Below are 11 crystals of three elements. The mean nearest-neighbour distance and density shown for them are LAK results from VASP. The mean atomic mass needs no calculation of this kind. You can read it off the formula.

| crystal | structure | mean atomic mass (u) | mean nearest-neighbour distance (Å) | density (g/cm³) |
|---|---|---|---|---|
| MgSiO3 | Cm | 20.1 | 1.735 | 3.24 |
| BSi2N | Pmm2 | 20.2 | 1.792 | 3.07 |
| LiAlS2 | R3m | 24.5 | 2.234 | 2.05 |
| YAl5N6 | C2/m | 25.7 | 1.996 | 4.48 |
| ZrTi6N7 | R-3m | 34.0 | 2.154 | 5.57 |
| SrNbO3 | cubic perovskite | 45.7 | 2.223 | 5.48 |
| Sr2HfO4 | I4/mmm | 59.7 | 2.172 | 6.42 |
| CoPtO2 | R-3m | 71.5 | 1.954 | 10.99 |
| Hf2TiN3 | C2/m | 74.5 | 2.199 | 11.04 |
| TaNb2P3 | I4/mmm | 76.6 | 2.504 | 7.65 |
| ZrHf5N6 | P-6m2 | 89.0 | 2.278 | 12.43 |

In the table, TaNb2P3 has the largest mean nearest-neighbour distance. That value is 2.504 Å. At the other end sits MgSiO3, with 1.735 Å. The mean nearest-neighbour distance and the mean atomic mass tend to move together. A larger mean nearest-neighbour distance usually comes with a higher mean atomic mass. There can be exceptions. LiAlS2 and CoPtO2 break the pattern. The mean nearest-neighbour distance of LiAlS2 is larger: 2.234 Å against 1.954 Å. But its mean atomic mass is lower: 24.5 u against 71.5 u. The mean nearest-neighbour distance of SrNbO3 is 2.223 Å. That of Hf2TiN3 is 2.199 Å, nearly the same. But their mean atomic mass values, 45.7 u and 74.5 u, are clearly apart.